Minimum direct gaps of crystals of space group P3m1

Using VASP 6.6.1 with HSE06, we computed the minimum direct gaps of 19 crystals of space group P3m1, and the table reports the results. Prior to these calculations, the structures were relaxed with PBEsol. The mean atomic mass in the table is not a result of the calculations but follows directly from the formula.

| crystal | mean atomic mass (u) | minimum direct gap (eV) |
|---|---|---|
| Mg4SiSnO8 | 26.6 | 4.734 |
| SiGe2SnO8 | 35.0 | 4.657 |
| ScAl2N3 | 23.5 | 4.306 |
| ScGa2N3 | 37.7 | 3.289 |
| AlGa2P3 | 43.2 | 2.926 |
| CsTiTlBr6 | 96.1 | 2.680 |
| LaYGa2O6 | 46.3 | 2.675 |
| YSc2In3N6 | 50.6 | 2.624 |
| Ag2BrCl | 82.8 | 2.467 |
| Al2BSbP2 | 41.4 | 2.235 |
| CdS | 72.2 | 2.205 |
| Al2Ga3InN6 | 38.5 | 2.024 |
| ZnCdTeSe | 96.1 | 1.709 |
| ZnHgS2 | 82.5 | 1.516 |
| Cd3HgSeS3 | 89.1 | 1.340 |
| YIn4B3N8 | 43.3 | 1.147 |
| CdSnPbS3 | 89.1 | 0.842 |
| Ge2TeSe | 88.0 | 0.664 |
| CdHg2Se3 | 125.1 | 0.323 |

As a rule, though not without exceptions, the crystals with the higher mean atomic masses show the smaller minimum direct gaps. An example that departs from the trend is CsTiTlBr6. Its mean atomic mass of 96.1 u lies above the 43.3 u of YIn4B3N8, yet its minimum direct gap is larger: 2.680 eV against 1.147 eV. The values of the minimum direct gap span a range between CdHg2Se3, at 0.323 eV, and Mg4SiSnO8, at 4.734 eV. A similar mean atomic mass does not imply a similar minimum direct gap, as AlGa2P3 and YIn4B3N8 show: 43.2 u and 43.3 u in mean atomic mass, but 2.926 eV and 1.147 eV in minimum direct gap. Averaged over the 3 crystals that contain oxygen, the minimum direct gap is 4.022 eV. For the remaining crystals, the average is 2.019 eV.